### Computed effective electron mass, minimum direct gap and volume per atom of crystals that contain zirconium

In this experiment 10 crystals that contain zirconium were calculated with PBE in VASP 6.6.1, and their effective electron mass, minimum direct gap and volume per atom are set out below. The calculations cannot tell whether each of these crystals can be made, and a number of them are purely hypothetical.

| crystal | structure | electron mass (mₑ) | minimum direct gap (eV) | volume per atom (Å³) |
|---|---|---|---|---|
| Zr2SnPb3O9 | Amm2 | 0.39 | 2.9 | 14.761 |
| Y4ZrHfO10 | Amm2 | 0.53 | 4.5 | 15.763 |
| ZrAl2PbO6 | Imm2 | 1.12 | 3.2 | 10.859 |
| Sc2ZrHfO7 | Cmc2_1 | 2.47 | 3.1 | 13.263 |
| ZrTiSn2O8 | I-4 | 0.74 | 2.4 | 11.423 |
| Zr4HfO10 | R-3m | 0.89 | 3.7 | 11.113 |
| SrZrAg2Se4 | Cmm2 | 0.35 | 1.2 | 25.949 |
| Zr2GeSnO8 | I-42m | 0.41 | 2.4 | 11.265 |
| SrZrO3 | I4/mcm | 0.69 | 3.7 | 14.207 |
| Ba3ZrHf2O9 | P4/mmm | 0.54 | 3.5 | 14.868 |

Sorting the table by volume per atom shows the effective electron mass decreasing for the most part. A departure from this is found for SrZrO3 and Zr2GeSnO8. Although the volume per atom of SrZrO3 is larger (14.207 Å³ versus 11.265 Å³), its effective electron mass is larger (0.69 mₑ versus 0.41 mₑ). The same holds for Y4ZrHfO10 relative to Zr2SnPb3O9. Its volume per atom is larger (15.763 Å³ against 14.761 Å³), while its effective electron mass is larger (0.53 mₑ against 0.39 mₑ). Of the crystals in the table, SrZrAg2Se4 has the largest volume per atom, at 25.949 Å³, and ZrAl2PbO6 the smallest, at 10.859 Å³.